### Table of volume per atom and Drude plasma energy, crystals of space group P-3m1

The table lists the volume per atom and Drude plasma energy of 10 crystals of space group P-3m1, calculated with PBEsol in VASP. Unlike the other columns, the mean atomic mass follows directly from the formula.

| crystal | volume per atom (Å³) | Drude plasma energy (eV) | mean atomic mass (u) |
|---|---|---|---|
| CoIr | 12.500 | 6.330 | 125.58 |
| Hf2TiSi3 | 17.643 | 2.569 | 81.52 |
| YAl2Si2 | 19.626 | 4.679 | 39.81 |
| Ti2VC2N | 9.299 | 4.260 | 30.78 |
| In3Au2 | 22.626 | 7.390 | 147.68 |
| Cu2Pd | 12.590 | 6.996 | 77.84 |
| In2CuAg | 20.147 | 8.401 | 100.26 |
| Al3Co2Ru | 11.943 | 4.883 | 49.98 |
| TiV2Fe3 | 11.729 | 4.376 | 52.88 |
| Ta5Nb | 17.654 | 7.677 | 166.28 |

In most cases, the Drude plasma energy is higher where the mean atomic mass is higher. Hf2TiSi3 runs against this: its mean atomic mass is higher than that of YAl2Si2 (81.52 u against 39.81 u), yet its Drude plasma energy is lower (2.569 eV against 4.679 eV).